The effective hole mass, effective electron mass and band gap of crystals of three elements

VASP 6.6.1 was used with PBE to calculate the effective hole mass, effective electron mass and band gap of 7 crystals of three elements. The table gives the results. Before these calculations, the structures had been relaxed with PBE+D3(BJ). The mean atomic mass is not a calculated result. It follows from the formula.

<table>
<tr><th>crystal</th><th>structure</th><th>hole mass (mₑ)</th><th>electron mass (mₑ)</th><th>band gap (eV)</th><th>mean atomic mass (u)</th></tr>
<tr><td>Sn3Se5S</td><td>P3m1</td><td>0.6</td><td>0.275</td><td>0.47</td><td>87</td></tr>
<tr><td>Mo4Se7S</td><td>P3m1</td><td>1.1</td><td>0.597</td><td>0.58</td><td>81</td></tr>
<tr><td>ZnPbSe2</td><td>R3m</td><td>0.4</td><td>0.172</td><td>0.62</td><td>108</td></tr>
<tr><td>GaInSe2</td><td>C2/m</td><td>0.3</td><td>0.188</td><td>0.66</td><td>86</td></tr>
<tr><td>Ga4SeS3</td><td>P3m1</td><td>0.4</td><td>0.175</td><td>1.32</td><td>57</td></tr>
<tr><td>CdHgCl4</td><td>C2/m</td><td>1.3</td><td>0.421</td><td>2.33</td><td>76</td></tr>
<tr><td>MgCdCl4</td><td>C2/m</td><td>1.5</td><td>0.454</td><td>3.92</td><td>46</td></tr>
</table>

The effective electron mass ranges from 0.172 mₑ for ZnPbSe2 to 0.597 mₑ for Mo4Se7S. Crystals with a larger effective hole mass mostly have a larger effective electron mass as well. Check ZnPbSe2 and GaInSe2 for yourself. ZnPbSe2 has the larger effective hole mass (0.4 mₑ, against 0.3 mₑ for GaInSe2), yet its effective electron mass (0.172 mₑ) is smaller than that of GaInSe2 (0.188 mₑ).